Calculated surface energy and mean nearest-neighbour distance of films with (110) faces that contain oxygen

This table gives calculated values of surface energy and mean nearest-neighbour distance for 9 films with (110) faces that contain oxygen. The calculations were done with rigid-ion Morse in LAMMPS.

| crystal | crystal structure | film | surface energy (J/m²) | mean nearest-neighbour distance (Å) |
|---|---|---|---|---|
| Sc2Si2O7(110) | C2/m | 10.2 Å | 1.154 | 1.69 |
| GeO2(110) | rutile | 6.3 Å | 1.765 | 1.79 |
| LiCuO(110) | I4/mmm | 6.0 Å | 0.300 | 1.90 |
| Li2O(110) | antifluorite | 13.1 Å | 0.927 | 1.98 |
| Mg4ZnO5(110) | C2/m | 11.3 Å | 2.312 | 2.02 |
| MgO(110) | rock salt | 10.4 Å | 2.017 | 2.07 |
| Ba2Sn3O8(110) | C2/m | 11.4 Å | 1.109 | 2.10 |
| MnNiO2(110) | P4/mmm | 4.4 Å | 0.976 | 2.10 |
| BaSrO2(110) | P4/mmm | 10.7 Å | 0.532 | 2.62 |

The highest surface energy in this table is that of Mg4ZnO5(110), 2.312 J/m², while the lowest is that of LiCuO(110), 0.300 J/m². For these crystals, the mean nearest-neighbour distance and the surface energy do not appear to be related in any clear way. Two crystals can share nearly the same mean nearest-neighbour distance and still differ in surface energy: MgO(110) has 2.07 Å and 2.017 J/m², while MnNiO2(110) has 2.10 Å and 0.976 J/m².